Calculated band gaps of crystals of four elements

We calculated the band gaps for 9 crystals of four elements using HSEsol in VASP, and the results are gathered in the table. The geometries used here come from an earlier relaxation with PBE, not with the method that produced the tabulated values. The mean atomic mass is not a calculated result. It follows directly from the chemical formula.

| crystal | structure | band gap (eV) | mean atomic mass (u) |
|---|---|---|---|
| LaTi2AgO6 | P4/mmm | 3.23 | 44 |
| Sr2TiPbO6 | Amm2 | 1.95 | 53 |
| YSc2InN4 | Pmm2 | 1.73 | 44 |
| Cu3TeS3Cl | R3m | 1.67 | 56 |
| Sc3CuTe2S3 | P-62m | 1.67 | 61 |
| MgZn5Cd2Te8 | P3m1 | 1.60 | 100 |
| YScAlN3 | P3m1 | 1.30 | 34 |
| ScVSn2O6 | P4/mmm | 0.00 | 43 |
| ZrHfCr2N4 | Cmmm | 0.00 | 54 |

Within this table, the band gap and the mean atomic mass look unrelated.